Computed values of minimum direct gap and effective hole mass: crystals of space group Pmc2_1

Listed below are 7 crystals of space group Pmc2_1 with their minimum direct gap and effective hole mass, as obtained from PBE calculations in CP2K 2026.2. The mean atomic mass is not a calculated result. It follows from the chemical formula.

```
crystal  mean atomic mass (u)  minimum direct gap (eV)  hole mass (mₑ)
LuNbO4                     55                      2.9            3.56
TaGaO4                     52                      2.9            2.49
TiWO5                      45                      2.3            3.81
YNbO4                      41                      2.9            2.33
NbGaO4                     38                      2.5            2.46
Al2PN                      25                      0.7            0.46
B2PN                       17                      1.1            0.31
```

Splitting the table into the 3 crystals that contain niobium and the rest gives a mean minimum direct gap of 2.8 eV for the first group and 1.8 eV for the second. Where the mean atomic mass is higher, the minimum direct gap is mostly larger as well. Against the trend, TiWO5, although its mean atomic mass (45 u) is higher than that of YNbO4 (41 u), has a minimum direct gap of 2.3 eV, which is smaller than the 2.9 eV of YNbO4.